**Computed substitution energy and density of states near the Fermi level for iron-doped crystals**

Here I report calculated substitution energy and density of states near the Fermi level for 10 iron-doped crystals. All values come from PBEsol calculations carried out in GPAW.

| crystal | crystal structure | defect | substitution energy (eV) | DOS within 0.4 eV of the Fermi level (states/eV per atom) |
|---|---|---|---|---|
| Co23B6 | Fm-3m | Fe-doped, cell of 29 atoms | -0.365 | 1.060 |
| CoNi3Si8 | Cmmm | Fe-doped, cell of 24 atoms | -0.311 | 0.202 |
| Al2Cu | I4/mcm | Fe-doped, cell of 24 atoms | -0.226 | 0.398 |
| OsB2 | Pmmn | Fe-doped, cell of 24 atoms | -0.225 | 0.255 |
| V3Co | Pm-3n | Fe-doped, cell of 32 atoms | -0.004 | 0.946 |
| TaNbCo4 | F-43m | Fe-doped, cell of 24 atoms | 0.008 | 1.433 |
| HfCo2 | cubic Laves | Fe-doped, cell of 24 atoms | 0.111 | 1.284 |
| CoNiSi4 | P4/mmm | Fe-doped, cell of 24 atoms | 0.392 | 0.230 |
| TaWMo2 | Heusler | Fe-doped, cell of 32 atoms | 0.483 | 0.530 |
| TiAlNi2 | Heusler | Fe-doped, cell of 32 atoms | 1.986 | 0.850 |

Within this table, the substitution energy and the density of states near the Fermi level appear to be unrelated. The mean substitution energy is 0.689 eV for the 3 crystals that contain nickel and -0.031 eV for those that do not. Of all entries, Fe-doped TiAlNi2 has the highest substitution energy (1.986 eV) and Fe-doped Co23B6 the lowest (-0.365 eV).